Below are 14 crystals that contain aluminium. We calculated their volume per atom, density and density of states near the Fermi level with LAK, using VASP 6.6.1. The mean atomic mass is taken from the formula. It is not a result of the calculations.

```
crystal	structure	volume per atom (Å³)	density (g/cm³)	DOS within 0.2 eV of the Fermi level (states/eV per atom)	mean atomic mass (u)
Ti3AlRh4	Im-3m	15.0	8.08	1.198	72.8
AlNi3	Fm-3m	11.5	7.35	0.728	50.8
Al3Ni2Rh	P-3m1	12.7	6.57	0.574	50.2
Ti3AlNi4	Im-3m	13.6	6.20	1.096	50.7
AlNi	CsCl type	12.1	5.88	0.433	42.8
Al5Mo3	P4/mmm	15.4	5.69	0.570	52.8
Ti4AlGeC2	P-6m2	13.9	4.71	0.375	39.4
Al2Ni	P-62m	13.3	4.68	0.356	37.6
Ti4AlGaC2	P-6m2	14.1	4.60	0.329	39.0
Al3SbN4	P-43m	12.5	4.30	0.255	32.3
Ti4AlSiC2	P-6m2	13.6	4.13	0.377	33.8
ZnAl3	Cu3Au type	15.9	3.83	0.337	36.6
Al2AsN	P-4m2	15.9	3.73	0.094	35.7
Ca2AlSb	Amm2	29.2	3.26	0.539	57.2
```

The density of states near the Fermi level is highest for Ti3AlRh4 (1.198 states/eV per atom) and lowest for Al2AsN (0.094 states/eV per atom). Crystals with a higher density of states near the Fermi level tend to have a higher mean atomic mass as well. Not all crystals follow it. Ti4AlSiC2 has a higher density of states near the Fermi level than Ti4AlGaC2, 0.377 states/eV per atom versus 0.329 states/eV per atom. Its mean atomic mass, however, is lower: 33.8 u versus 39.0 u.